## Density of states near the Fermi level and change in volume per atom of point defects in crystals that contain sulfur

This table collects calculated values for 8 point defects in crystals that contain sulfur. The properties shown are density of states near the Fermi level and change in volume per atom, and every value comes from r2SCAN calculations in the unnamed code.

```
crystal   crystal structure                      defect  DOS within 0.4 eV of the Fermi level (states/eV per atom)  change in volume (%)
ScS               rock salt  Bi-doped, cell of 54 atoms                                                       0.44                   3.5
Zr2S              CdI2 type  Te-doped, cell of 27 atoms                                                       0.44                   2.7
CuAsS                  Pnma  Sn-doped, cell of 48 atoms                                                       0.15                   0.9
TiS               NiAs type   P-doped, cell of 36 atoms                                                       0.62                   0.3
Cu2PS4                I-42m  Se-doped, cell of 56 atoms                                                       0.68                   0.2
Nb3S4                P6_3/m  Ta-doped, cell of 28 atoms                                                       0.41                  −0.1
Pd4S                P-42_1c   P-doped, cell of 40 atoms                                                       0.55                  −0.1
In2Ni3S2               R-3m  Al-doped, cell of 28 atoms                                                       0.42                  −1.5
```

If we compare the density of states near the Fermi level with the change in volume per atom, no clear pattern appears. Knowing one of them here does not tell us much about the other. Of all the crystals in the table, Bi-doped ScS has the largest change in volume per atom, at 3.5 %, and Al-doped In2Ni3S2 has the smallest change in volume per atom, at −1.5 %.